# Electron affinity, surface energy, minimum direct gap and ionisation energy for a set of films with (11-20) faces

For 10 films with (11-20) faces, the table gives the electron affinity, surface energy, minimum direct gap and ionisation energy as obtained from PBE calculations carried out with VASP.

| crystal | crystal structure | film | electron affinity (eV) | surface energy (J/m²) | minimum direct gap (eV) | ionisation energy (eV) |
|---|---|---|---|---|---|---|
| GaAlP2(11-20) | R3m | 5.8 Å | 5.020 | 0.9 | 0.6 | 5.58 |
| Cd2TeSe(11-20) | R3m | 4.5 Å | 3.680 | 0.2 | 1.9 | 5.59 |
| ZnGeAsP(11-20) | R3m | 4.0 Å | 4.351 | 0.3 | 1.2 | 5.52 |
| Pb3Te2Se(11-20) | P-3m1 | 4.6 Å | 3.528 | 0.2 | 1.3 | 4.77 |
| Al2Ga2InAs5(11-20) | R3m | 8.2 Å | 3.969 | 0.5 | 1.3 | 5.10 |
| Al2AsP(11-20) | R3m | 13.9 Å | 4.519 | 0.8 | 1.3 | 5.45 |
| Ga2O3(11-20) | R-3 | 5.1 Å | 5.082 | 1.0 | 2.2 | 7.18 |
| SnPb4Se3S2(11-20) | R-3m | 8.6 Å | 3.475 | 0.2 | 1.0 | 4.47 |
| Ge4SnC(11-20) | P3m1 | 3.9 Å | 4.218 | 0.3 | 0.5 | 4.50 |
| LiGaSe2(11-20) | R3m | 4.1 Å | 3.687 | 0.2 | 2.6 | 6.27 |

On the whole, the minimum direct gap is larger where the ionisation energy is higher. An exception is found in GaAlP2(11-20) and Pb3Te2Se(11-20), where the crystal with the higher ionisation energy, GaAlP2(11-20) (5.58 eV against 4.77 eV), has the smaller minimum direct gap, 0.6 eV against 1.3 eV. One more exception involves ZnGeAsP(11-20) and Al2Ga2InAs5(11-20). If we compare the two, the ionisation energy of ZnGeAsP(11-20) is higher, 5.52 eV against 5.10 eV. Its minimum direct gap, however, is smaller: 1.2 eV for ZnGeAsP(11-20) and 1.3 eV for Al2Ga2InAs5(11-20). GaAlP2(11-20) and Cd2TeSe(11-20) have nearly the same ionisation energy (5.58 eV and 5.59 eV), but clearly different values of minimum direct gap, 0.6 eV and 1.9 eV. Of the crystals listed, LiGaSe2(11-20) has the largest minimum direct gap, 2.6 eV, and Ge4SnC(11-20) the smallest, 0.5 eV.